### Mean nearest-neighbour distance and density of crystals that contain cobalt

Here are the calculated mean nearest-neighbour distance and density of 8 crystals that contain cobalt. Method: PET-OMat-S, run in UPET.

| crystal | structure | mean nearest-neighbour distance (Å) | density (g/cm³) |
|---|---|---|---|
| Li2CoGeO4 | P2/m | 1.9949 | 4.8 |
| Al2CoCu | P4/mmm | 2.5024 | 5.9 |
| CoNiSi2 | Pmn2_1 | 2.2786 | 6.0 |
| Al3Co8Si5 | P1 | 2.3139 | 6.4 |
| CoNi2IrSi4 | Pm | 2.3176 | 7.8 |
| Al3CoAgPt | P4mm | 2.5992 | 8.6 |
| MnCoNi6 | R-3m | 2.4192 | 8.7 |
| Fe3Co3NiPd2 | P31m | 2.5126 | 9.3 |

In density, Li2CoGeO4 sits at the bottom with 4.8 g/cm³. Fe3Co3NiPd2 sits at the top with 9.3 g/cm³. Where the density is higher, the mean nearest-neighbour distance is usually larger too. Al3Co8Si5 is an exception. Its density is higher than that of Al2CoCu (6.4 g/cm³ against 5.9 g/cm³), but its mean nearest-neighbour distance is smaller (2.3139 Å against 2.5024 Å).